**Crystals of space group Pmm2 that contain phosphorus: minimum optical phonon frequency and maximum zone-centre phonon frequency without LO shift**

For 10 crystals of space group Pmm2 that contain phosphorus I computed the minimum optical phonon frequency and maximum zone-centre phonon frequency without LO shift using PET-MAD-S 1.6 as implemented in UPET 0.3.1. The values are collected below. I did not calculate the mean atomic mass. It comes from the chemical formula alone.

| crystal | min. optical phonon at Γ (cm⁻¹) | max. phonon at Γ, no LO shift (cm⁻¹) | mean atomic mass (u) |
|---|---|---|---|
| Ca3SbP | 62.85 | 281.68 | 55 |
| GaIn3BiP3 | 41.55 | 329.23 | 90 |
| In4AsP3 | 54.84 | 325.56 | 78 |
| Cd3SbP | 28.34 | 227.64 | 98 |
| AlGa3Bi3P | 43.01 | 345.65 | 112 |
| ZnGeSbP | 74.42 | 335.57 | 73 |
| Al3AsP2 | 76.76 | 460.41 | 36 |
| Ga2In2Bi3P | 35.38 | 295.44 | 128 |
| Al5InP6 | 68.93 | 459.07 | 36 |
| Al2In2Bi3P | 33.55 | 371.12 | 118 |

Where the minimum optical phonon frequency is higher, the mean atomic mass tends to be lower, with some exceptions. An exception I find is Ga2In2Bi3P, whose minimum optical phonon frequency (35.38 cm⁻¹) is higher than that of Cd3SbP (28.34 cm⁻¹) while its mean atomic mass (128 u) is higher than that of Cd3SbP (98 u). Some of these crystals exist only on paper, and calculations like these do not show which of them can be made.